### Calculated minimum direct gaps of crystals of space group Fm-3m

I calculated the minimum direct gaps of 12 crystals of space group Fm-3m with WC, using ABINIT, and collected the results in the table below. The geometries were relaxed with r2SCAN in a separate step before I ran these calculations. The mean atomic mass is not a result of the calculations. It follows directly from each formula.

| crystal | minimum direct gap (eV) | mean atomic mass (u) |
|---|---|---|
| Sr2HfSnO6 | 4.0 | 56.84 |
| Cs3YBr6 | 4.1 | 96.71 |
| Li2TaNbO6 | 2.0 | 38.37 |
| Cs2SnCl6 | 2.7 | 66.36 |
| Sr2ZrSnO6 | 4.1 | 48.12 |
| K2SnCl6 | 2.4 | 45.51 |
| Sr2TiSnO6 | 3.2 | 43.78 |
| K2PtCl6 | 1.7 | 54.00 |
| Ba2MgWO6 | 2.9 | 57.88 |
| MgWPb2O6 | 2.6 | 71.85 |
| Cs2TeI6 | 1.6 | 128.31 |
| Rb2KInF6 | 5.6 | 43.88 |

I could not find a clear link between the minimum direct gap and the mean atomic mass in these data.